Crystals that contain germanium: maximum atomic spin moments

For 6 crystals that contain germanium, maximum atomic spin moments were calculated with rSCAN, using VASP. All geometries come from an earlier relaxation with r2SCAN. Unlike the other columns, mean atomic mass needs no calculation beyond the formula.

```
crystal,structure,max. spin moment of an atom (μB),mean atomic mass (u)
FeGePb,Ima2,2.8,111.89
FeGePb,P4_2/mcm,2.8,111.89
FeGePb,P4/mbm,2.7,111.89
FeGePb,Pbcm,2.7,111.89
V3Ge,P6_3/mmc,0.3,56.36
In2CuGeO6,P-6m2,0.7,46.18
```

A higher mean atomic mass is mostly found in crystals whose maximum atomic spin moment is larger. An exception: In2CuGeO6 has a larger maximum atomic spin moment than V3Ge (0.7 μB against 0.3 μB), while its mean atomic mass is lower (46.18 u against 56.36 u).